We ran r2SCAN calculations in the unnamed plane-wave code on 12 crystals of space group I-42d, and what you see in the table are the resulting electronic permittivity and band gap.

| crystal | electronic relative permittivity | band gap (eV) |
|---|---|---|
| LiAlTe2 | 5.6 | 2.783 |
| CuBSe2 | 8.8 | 1.715 |
| GeS2 | 5.3 | 2.966 |
| LiAlS2 | 4.0 | 4.027 |
| Ge2SnN4 | 5.8 | 1.496 |
| LiAlSe2 | 4.6 | 3.540 |
| Hf2GeN4 | 6.9 | 2.111 |
| CaLa2S4 | 6.6 | 2.536 |
| LiAlO2 | 2.7 | 5.907 |
| AlAgTe2 | 7.6 | 1.692 |
| ZnSiP2 | 9.5 | 1.549 |
| LiInSe2 | 5.3 | 2.120 |

If you sort by electronic permittivity, the band gap mostly goes down, so a higher electronic permittivity tends to come with a smaller band gap. Not every crystal fits, though. CuBSe2 has an electronic permittivity of 8.8 against 5.8 for Ge2SnN4, but its band gap, at 1.715 eV, is larger than the 1.496 eV of Ge2SnN4.

Among these crystals, ZnSiP2 has the highest electronic permittivity, 9.5, while LiAlO2 has the lowest, 2.7. For the electronic permittivity, the 5 crystals that contain lithium give a mean of 4.4, and all the others a mean of 7.2.